The following table reports calculated distance to the site's neighbours and substitution energy for 6 point defects in crystals that contain phosphorus, obtained with PBE in VASP.

\begin{tabular}{lrrrr}
\hline
crystal & crystal structure & defect & mean distance to neighbours (Å) & substitution energy (eV) \\
\hline
La2PN & R-3m & Pr-doped, cell of 28 atoms & 2.6980 & -0.22 \\
Zn3Sn2PbP6 & P-4m2 & Se-doped, cell of 24 atoms & 2.6510 & -0.12 \\
Ga3SbP2 & P3m1 & As-doped, cell of 36 atoms & 2.5135 & 0.05 \\
AlGa2SbP2 & P3m1 & S-doped, cell of 24 atoms & 2.5486 & 0.17 \\
GaIn3As2P2 & Cm & Cd-doped, cell of 32 atoms & 2.6056 & 0.78 \\
BPO4 & I-4 & Si-doped, cell of 30 atoms & 1.6257 & 1.18 \\
\hline
\end{tabular}

The distance to the site's neighbours and the substitution energy are inversely correlated: where the distance to the site's neighbours is larger, the substitution energy is usually lower. For Cd-doped GaIn3As2P2 and As-doped Ga3SbP2 the trend is reversed: Cd-doped GaIn3As2P2 has the larger distance to the site's neighbours of the two (2.6056 Å against 2.5135 Å), while its substitution energy is higher (0.78 eV against 0.05 eV). With a distance to the site's neighbours of 2.6980 Å, Pr-doped La2PN stands at the upper end of the range, while Si-doped BPO4, at 1.6257 Å, marks the lower end. Each defect is neutral, and its energy is stated for atoms exchanged with the pure elements.